### Results for films that contain aluminium: minimum direct gap, surface energy and electron affinity

All values in the table were calculated with PBE using Quantum ESPRESSO. They cover the minimum direct gap, surface energy and electron affinity of 9 films that contain aluminium.

| crystal | crystal structure | film | minimum direct gap (eV) | surface energy (J/m²) | electron affinity (eV) |
|---|---|---|---|---|---|
| AlIn4As5(11-20) | R3m | 4.3 Å | 1.656 | 0.372 | 3.60 |
| AlInSbAs(11-20) | R3m | 8.8 Å | 0.927 | 0.483 | 4.02 |
| Al3Ga2As5(11-20) | R3m | 6.1 Å | 0.477 | 0.688 | 4.88 |
| AlInP2(11-20) | R3m | 6.1 Å | 0.681 | 0.734 | 4.78 |
| AlN(0001) | P6_3/mmc | 12.6 Å | 3.332 | 0.761 | 2.04 |
| TaAlO4(110) | C2/m | 10.9 Å | 3.862 | 0.859 | 3.19 |
| GaAlN2(010) | Pmc2_1 | 5.5 Å | 2.389 | 1.500 | 3.54 |
| ScAlO3(001) | C2/m | 17.3 Å | 3.412 | 1.504 | 3.00 |
| LiAlO2(11-20) | R-3m | 12.7 Å | 3.566 | 1.956 | 2.27 |

Across the table, surface energy and minimum direct gap largely rise together. Compare Al3Ga2As5(11-20) and AlIn4As5(11-20): surface energy 0.688 J/m² and 0.372 J/m², minimum direct gap 0.477 eV and 1.656 eV. Despite the higher surface energy, Al3Ga2As5(11-20) has the smaller minimum direct gap.